**Project table of crystals of space group P3m1 with band gaps**

For this entry we calculated the band gaps of 13 crystals of space group P3m1, using HSE06 as implemented in VASP. The atomic positions and cell shapes used here were obtained earlier with PBEsol. No calculation is needed for the mean atomic mass: it follows from the chemical formula.

```
crystal    mean atomic mass (u)  band gap (eV)
Ga2BP3                       41           1.63
YScGaN3                      41           1.83
Zn2NCl                       45           1.17
BeSnS2                       48           1.15
AlGa3SbN3                    50           0.00
VGe2B                        52           0.00
ScBiO3                       60           2.42
Ga4SbAsN2                    63           0.00
SrHfS3                       72           2.16
Cd3SeS2                      80           1.81
BeGeSb2                      81           0.00
BaHfS3                       82           2.30
MgHg2SeS2                    95           0.79
```

In this table, the band gap and the mean atomic mass show no clear relation to each other. For the 3 entries that contain antimony, the mean band gap comes to 0.00 eV. For all other entries it is 1.53 eV.